Table of maximum shift of a host atom and defect formation energy for point defects in crystals that contain tantalum

Below are the maximum shift of a host atom and defect formation energy of 10 point defects in crystals that contain tantalum. The calculations used MACE-MPA-0+D3(BJ) as implemented in MACE.

| crystal | crystal structure | defect | max. shift of a host atom (Å) | defect formation energy (eV) |
|---|---|---|---|---|
| Ta2NbSbO10 | Cm | O vacancy (site 5 of 8), cell of 27 atoms | 2.5 | 2.3 |
| Ba2ScTaO6 | P4/mmm | Cu interstitial, cell of 31 atoms | 0.5 | 4.7 |
| Na2TaNbO6 | R3 | O vacancy (site 2 of 2), cell of 39 atoms | 0.5 | 5.3 |
| LiTaO3 | R3c | Li interstitial, cell of 41 atoms | 0.5 | −0.7 |
| NaLiTaNbO6 | R3 | O vacancy (3-fold site), cell of 39 atoms | 0.4 | 5.6 |
| Li4TaAlO6 | Amm2 | Al-on-Li antisite (5-fold site), cell of 36 atoms | 0.3 | 0.2 |
| TaAlPb2O6 | Pmm2 | O vacancy (site 2 of 5), cell of 39 atoms | 0.3 | 4.7 |
| TaReMo2S8 | Pmm2 | Ta-on-Mo antisite (site 2 of 2), cell of 24 atoms | 0.2 | −0.6 |
| Rb2KTaO8 | I-42m | Rb vacancy, cell of 23 atoms | 0.2 | 3.8 |
| K2TaNbO6 | P4/mmm | O vacancy (next to 2 Nb), cell of 29 atoms | 0.1 | 4.9 |

The maximum shift of a host atom ranges from 0.1 Å for the O vacancy in K2TaNbO6 to 2.5 Å for the O vacancy in Ta2NbSbO10. Knowing the defect formation energy of a crystal in this table tells little about its maximum shift of a host atom.

All defects here are neutral, and their energies are for atoms exchanged with the pure elements.